**Table of electron affinity, ionisation energy and surface energy for films that contain germanium**

The values of electron affinity, ionisation energy and surface energy shown here for 8 films that contain germanium come from PBEsol calculations carried out in GPAW.

| crystal | crystal structure | film | electron affinity (eV) | ionisation energy (eV) | surface energy (J/m²) |
|---|---|---|---|---|---|
| GeSnO4(001) | P2_1/c | 9.8 Å | 6.7 | 7.6 | 1.49 |
| GeO2(10-11) | P3_121 | 3.4 Å | 6.1 | 7.0 | 1.06 |
| SiGeO4(010) | Pc | 14.1 Å | 5.0 | 8.0 | 1.57 |
| Ti2CoAuGe2(100) | Pmn2_1 | 3.8 Å | 4.5 | 4.6 | 1.63 |
| MgGeO3(11-20) | R-3 | 7.4 Å | 4.4 | 7.0 | 1.51 |
| SiGeN2O(100) | P2_1 | 4.8 Å | 4.3 | 6.9 | 1.68 |
| Ge5Te4S(010) | Cm | 4.1 Å | 4.0 | 4.6 | 0.28 |
| HfGeO4(100) | I-4m2 | 5.7 Å | 3.8 | 6.4 | 0.93 |

Of all the entries, SiGeN2O(100) comes out with the highest surface energy (1.68 J/m²) and Ge5Te4S(010) with the lowest surface energy (0.28 J/m²). Across these crystals, the electron affinity and the surface energy do not appear to be related in any obvious way.